For 6 crystals that contain iodine, the elastic constant C12, band gap and transverse speed of sound were calculated with r2SCAN using VASP 6.6.1. The results are given below.

```
crystal     structure  C12 (GPa)  band gap (eV)  transverse speed of sound (km/s)
CsGeI2Cl       P4/mmm       5.64          0.556                              1.78
CsGeI2F        P4/mmm       6.81          0.839                              1.79
Cu2HgI4         I-42m      19.86          0.880                              1.23
NaLaBiI        P4/mmm      37.30          0.248                              1.87
CuI       zinc blende      37.98          1.679                              1.69
NaLaAsI        P4/mmm      44.81          0.509                              2.32
```

Across the table, the band gap generally falls as the transverse speed of sound rises. The tendency does not hold for CsGeI2F and CsGeI2Cl. Although CsGeI2F has the higher transverse speed of sound, 1.79 km/s compared with 1.78 km/s, its band gap of 0.839 eV is larger than the 0.556 eV of CsGeI2Cl. The largest band gap in the table belongs to CuI, at 1.679 eV. The smallest band gap belongs to NaLaBiI, at 0.248 eV.